The table lists effective electron mass, effective hole mass and minimum direct gap for 14 crystals with the rock-salt structure. All values were calculated with PBE in Elk 10.4.9. The crystal structures were relaxed beforehand with PBEsol.

| crystal | electron mass (mₑ) | hole mass (mₑ) | minimum direct gap (eV) |
|---|---|---|---|
| PbTe | 0.130 | 0.10 | 0.7 |
| NaI | 0.265 | 0.75 | 3.7 |
| NaBr | 0.315 | 0.98 | 4.2 |
| RbI | 0.333 | 1.10 | 3.9 |
| SrTe | 0.343 | 0.34 | 2.4 |
| MgS | 0.350 | 0.50 | 3.8 |
| BaTe | 0.364 | 0.39 | 1.9 |
| RbBr | 0.372 | 1.40 | 4.4 |
| CaSe | 0.383 | 0.39 | 2.9 |
| NaCl | 0.397 | 1.29 | 5.2 |
| SrS | 0.410 | 0.52 | 2.9 |
| CaS | 0.413 | 0.49 | 3.1 |
| LiCl | 0.474 | 1.15 | 6.6 |
| NaF | 0.564 | 2.41 | 6.3 |

- As a rule, the entries with a larger minimum direct gap are also those with a larger effective hole mass.
- The trend does not hold for LiCl and RbBr. Although the minimum direct gap of LiCl is larger (6.6 eV versus 4.4 eV), its effective hole mass is smaller (1.15 mₑ versus 1.40 mₑ).
- Minimum direct gap ranges from 0.7 eV for PbTe up to 6.6 eV for LiCl.